GPAW 26.7.0 calculations with PBEsol provided the maximum atomic spin moment and formation energy of the 13 crystals that contain gallium in the table.

```
crystal        structure  max. spin moment of an atom (μB)  formation energy (eV/atom)
LiVGaS4             Imma                             0.946                      -0.852
CeGa2Ir2          I4/mmm                             0.271                      -0.622
Na4AlGaNi2F14       C2/m                             1.703                      -2.595
GaFe2Sb           Pmn2_1                             1.987                      -0.007
Mn2GaB            Pmn2_1                             2.130                      -0.058
Mn2GaCo4Si        P4/nmm                             2.721                      -0.351
GaFe6Sn           P4/mmm                             2.298                      -0.043
MnGa               P2_13                             2.041                      -0.022
Mn6GaInC2          Fm-3m                             1.348                      -0.076
GaCo3Cu4            P3m1                             1.647                       0.103
MnGaCo2          Heusler                             2.573                      -0.228
GaCo2               Cmmm                             0.703                       0.026
Ga2Fe3Mo3           R-3m                             1.963                      -0.017
```

Mn2GaCo4Si has the largest maximum atomic spin moment in the table, 2.721 μB. The smallest value, 0.271 μB, belongs to CeGa2Ir2. For these crystals, the formation energy and the maximum atomic spin moment appear unrelated. The 5 crystals in the table that contain manganese differ in mean maximum atomic spin moment from the others: 2.163 μB compared with 1.440 μB.